### Density of states near the Fermi level and work function of films that contain tantalum

The table lists the density of states near the Fermi level and work function of 12 films that contain tantalum, calculated with revPBE in SIESTA 5.4.2. All structures were taken from an earlier relaxation with PBEsol.

```
crystal          crystal structure                     film  DOS within 0.2 eV of the Fermi level (states/eV per atom)  work function (eV)
Ta2NbV2C5(001)                Immm                   23.0 Å                                                      0.519               3.630
Ta3Nb2N5(10-10)                  –   8 Å, Nb at the surface                                                      0.407               3.523
TiTaC2(110)                 P4/mmm                   10.9 Å                                                      0.316               3.327
TaN(10-10)                       –   8 Å, Ta at the surface                                                      0.366               3.874
HfTa2O6(100)                I4/mmm                    3.5 Å                                                      0.188               2.887
Ta2AsP(11-20)                P-6m2                    8.3 Å                                                      0.440               3.986
Ta2BP(11-20)                  R-3m                    6.7 Å                                                      0.497               4.216
Ta2NbC3(10-10)               P-3m1                   10.9 Å                                                      0.385               3.818
TaWMo(100)                    Fmm2                    6.4 Å                                                      1.310               3.333
HfTa2C3(10-10)               P-3m1                    8.3 Å                                                      0.342               3.995
Ta2Be(101)                  I4/mcm                    9.4 Å                                                      0.767               3.602
Sc2TaN3(110)                     –  10 Å, Ta at the surface                                                      0.473               3.516
```

At 4.216 eV, the work function of Ta2BP(11-20) is the largest in the table. At 2.887 eV, that of HfTa2O6(100) is the smallest. Across these crystals, the density of states near the Fermi level varies without a clear dependence on the work function.